This table contains change in volume per atom, gap between filled and empty levels and distance to the site's neighbours of 8 point defects in crystals that contain oxygen, computed at the r2SCAN+D3(BJ) level with the unnamed code.

| crystal | crystal structure | defect | change in volume (%) | gap between filled and empty levels (eV) | mean distance to neighbours (Å) |
|---|---|---|---|---|---|
| MgSnO2 | Pm | Al-doped, cell of 24 atoms | -2.1 | 0.00 | 1.8026 |
| Ba2ZrO4 | I4/mmm | Ta-doped, cell of 35 atoms | -0.9 | 0.00 | 2.0174 |
| Mg3Zn2O5 | R-3m | Al-doped, cell of 70 atoms | 0.4 | 0.00 | 1.9572 |
| ZrSiO4 | I4_1/amd | Sb-doped, cell of 48 atoms | 0.5 | 0.49 | 2.2373 |
| ZrO2 | rutile | N-doped, cell of 24 atoms | 0.9 | 1.44 | 2.1658 |
| MgZnCdO3 | P3m1 | Cl-doped, cell of 36 atoms | 3.1 | 0.00 | 2.5436 |
| InCuO2 | R-3m | 12.5% S | 3.2 | 0.75 | 2.1306 |
| MgGeO3 | R-3 | P-doped, cell of 40 atoms | 4.6 | 1.54 | 2.2853 |

Where the change in volume per atom is larger, the gap between filled and empty levels is usually larger too. One exception is given by Cl-doped MgZnCdO3 and Sb-doped ZrSiO4, with values of change in volume per atom of 3.1 % and 0.5 % and values of gap between filled and empty levels of 0.00 eV and 0.49 eV. Here the crystal with the larger change in volume per atom, Cl-doped MgZnCdO3, has the smaller gap between filled and empty levels.